This table gives calculated minimum direct gaps for 20 crystals that contain chlorine. The method is LDA, and the calculations were done in FLEUR. Relaxation of the structures was done earlier, using r2SCAN+D3(BJ). Unlike the other columns, the mean atomic mass needs no calculation. The formula fixes it.

```
crystal,structure,mean atomic mass (u),minimum direct gap (eV)
AuCl3,P2_1/c,76,1.198
AgBiPCl,R3m,96,1.206
BiSCl,Pnma,92,1.806
Bi2S2ICl,Pmn2_1,107,1.808
Na2CaH2Cl2,P4/mmm,23,2.321
Cd3Br4Cl2,P-1,81,2.811
BiClO,P4/nmm,87,2.839
Hg3Bi2S2Cl8,C2/m,91,2.883
HgCl,I4/mmm,118,2.906
ZnCd2Cl6,P-3m1,56,3.339
Rb2CaH2Cl2,P4/mmm,41,3.379
Cs2CaH2Cl2,P4/mmm,54,3.567
Cs2CdCl2F2,P4/mmm,70,3.567
ScCl3,R-3,38,3.669
K2CdCl2F2,P4/mmm,43,3.805
MgZnCl4,P-4m2,39,3.858
Mg3ICl5,P31m,42,4.479
CaMg2Cl6,C2/m,33,4.757
HCl,I4mm,18,4.870
LiCl,I4/mmm,21,5.664
```

Among these crystals, LiCl has the largest minimum direct gap (5.664 eV) and AuCl3 the smallest minimum direct gap (1.198 eV). The mean atomic mass mostly runs against the minimum direct gap. A larger minimum direct gap usually comes with a lower mean atomic mass.

Cs2CdCl2F2 and Na2CaH2Cl2 go against this. Although Cs2CdCl2F2 has the larger minimum direct gap of the two (3.567 eV and 2.321 eV), its mean atomic mass of 70 u is higher than the 23 u of Na2CaH2Cl2. Likewise, HgCl has a larger minimum direct gap than AuCl3 (2.906 eV against 1.198 eV), while its mean atomic mass is higher (118 u against 76 u). Crystals that contain bismuth, 5 in all, average 2.108 eV in minimum direct gap, against 3.613 eV for the rest.